The table lists the density, mean nearest-neighbour distance and formation energy of 10 crystals of space group R-3m that contain nitrogen, as calculated with MACE-MPA-0 in MACE. Unlike the other columns, the mean atomic mass follows from the formula alone.

```
crystal    density (g/cm³)  mean nearest-neighbour distance (Å)  formation energy (eV/atom)  mean atomic mass (u)
Y4InN5                6.20                                2.429                       -1.34                  54.0
YSc2In2N5             6.24                                2.329                       -0.99                  47.8
Hf8B3NO4             12.57                                2.298                       -1.82                  96.1
MgIn2N2               6.20                                2.269                       -0.20                  56.4
ZrHfN2               10.35                                2.265                       -1.79                  74.4
Hf2Ta3N5             14.38                                2.222                       -1.30                  97.0
Nb5CN4                7.94                                2.213                       -0.85                  53.3
YSc2Al2N5             4.62                                2.184                       -1.51                  30.3
Nb4AlN5               7.42                                2.156                       -0.96                  46.9
YAl3N4                4.71                                2.120                       -1.17                  28.2
```

- Where the density is higher, the mean atomic mass is usually higher too.
- One exception is given by Nb4AlN5 and Y4InN5, with values of density of 7.42 g/cm³ and 6.20 g/cm³ and values of mean atomic mass of 46.9 u and 54.0 u. Here the crystal with the higher density, Nb4AlN5, has the lower mean atomic mass.
- A volume per atom of 14.473 Å³ is found for Y4InN5, against 10.492 Å³ for Nb4AlN5. Because density is mean atomic mass over volume per atom, this larger volume makes Y4InN5 the less dense of the two, even with its heavier atoms.
- Averaged over the 3 crystals that contain hafnium, the density is 12.43 g/cm³. The remaining crystals average 6.19 g/cm³.